### Calculated lattice parameters a for crystals with the zinc-blende structure

We look at 13 crystals with the zinc-blende structure in this table. The lattice parameters a were calculated with vdW-DF-C09, using SIESTA. The mean atomic mass is not a calculated result. It follows from the formula.

| crystal | mean atomic mass (u) | a (Å) |
|---|---|---|
| SiC | 20.0 | 4.3904 |
| ZnO | 40.7 | 4.5529 |
| MoC | 54.0 | 4.6665 |
| InN | 64.4 | 5.0327 |
| SnC | 65.4 | 5.0895 |
| ZnSe | 72.2 | 5.6444 |
| InP | 72.9 | 5.9225 |
| MgSe | 51.6 | 5.9874 |
| SiSn | 73.4 | 6.0468 |
| ZnTe | 96.5 | 6.1420 |
| GaSe | 74.3 | 6.1609 |
| CdTe | 120.0 | 6.5135 |
| InSb | 118.3 | 6.5620 |

The lattice parameter a spans a range from 4.3904 Å for SiC to 6.5620 Å for InSb. Compare the mean atomic mass with the lattice parameter a. On the whole, a higher mean atomic mass comes with a larger lattice parameter a. Compare SnC with MgSe. The mean atomic mass is 65.4 u for SnC and 51.6 u for MgSe. By the tendency, you would expect the opposite of what we find: the lattice parameter a of SnC is smaller, 5.0895 Å against 5.9874 Å. The 3 crystals that contain carbon have a mean lattice parameter a of 4.7155 Å. For the others the mean is 5.8565 Å.